For each of 9 crystals of four elements, the table lists the formation energy, bulk modulus and mean nearest-neighbour distance. These are computed values, obtained with PET-OMat-S as implemented in UPET.

| crystal | structure | formation energy (eV/atom) | bulk modulus (GPa) | mean nearest-neighbour distance (Å) |
|---|---|---|---|---|
| Fe4CoNi5Ru2 | I4mm | 0.0357 | 191.7 | 2.526 |
| Co2NiSiGe | P-6m2 | −0.2685 | 181.9 | 2.358 |
| NbNi2PtSi4 | Pm | −0.3754 | 158.1 | 2.353 |
| Co2Pt2SiGe | P3m1 | −0.2995 | 156.9 | 2.384 |
| YNbSN2 | P-6m2 | −1.3663 | 151.8 | 2.217 |
| Ti12Si4BC | P-62m | −0.6336 | 148.0 | 2.481 |
| CaZrNi6B | P4mm | −0.3084 | 147.3 | 2.338 |
| ZrTi2VSi4 | Pmmm | −0.4387 | 129.3 | 2.611 |
| MgAu2SiS4 | Pmn2_1 | −0.5538 | 12.2 | 2.242 |

There is a tendency for the formation energy to be higher when the bulk modulus is higher. Compare YNbSN2 with ZrTi2VSi4. The bulk modulus of YNbSN2 is higher (151.8 GPa against 129.3 GPa), while its formation energy is lower (−1.3663 eV/atom against −0.4387 eV/atom), contrary to the tendency. The highest formation energy in the table belongs to Fe4CoNi5Ru2, at 0.0357 eV/atom. The lowest belongs to YNbSN2, at −1.3663 eV/atom. The mean formation energy is −0.1774 eV/atom for the 3 crystals that contain cobalt and −0.6127 eV/atom for all others.